Comparison of crystals with the half-Heusler structure by minimum optical phonon frequency and heat capacity at 300 K

The minimum optical phonon frequency and heat capacity at 300 K of 7 crystals with the half-Heusler structure follow, all computed in UPET with PET-OMAD-S.

```
crystal,min. optical phonon at Γ (cm⁻¹),isobaric heat capacity at 300 K (J/(K·mol of atoms))
YPtBi,113,24.73
LuPtSb,133,24.68
ZrPdSn,172,24.17
ScNiBi,175,23.96
HfNiSn,171,23.90
LiMgSb,217,23.38
VRuSi,233,22.91
```

Crystals with a higher minimum optical phonon frequency tend to have a lower heat capacity at 300 K. Not every pair follows the rule. The minimum optical phonon frequency of ZrPdSn is higher than that of HfNiSn, 172 cm⁻¹ against 171 cm⁻¹, yet its heat capacity at 300 K, 24.17 J/(K·mol of atoms), is higher than that of HfNiSn, 23.90 J/(K·mol of atoms). The heat capacity at 300 K ranges from 22.91 J/(K·mol of atoms) for VRuSi to 24.73 J/(K·mol of atoms) for YPtBi.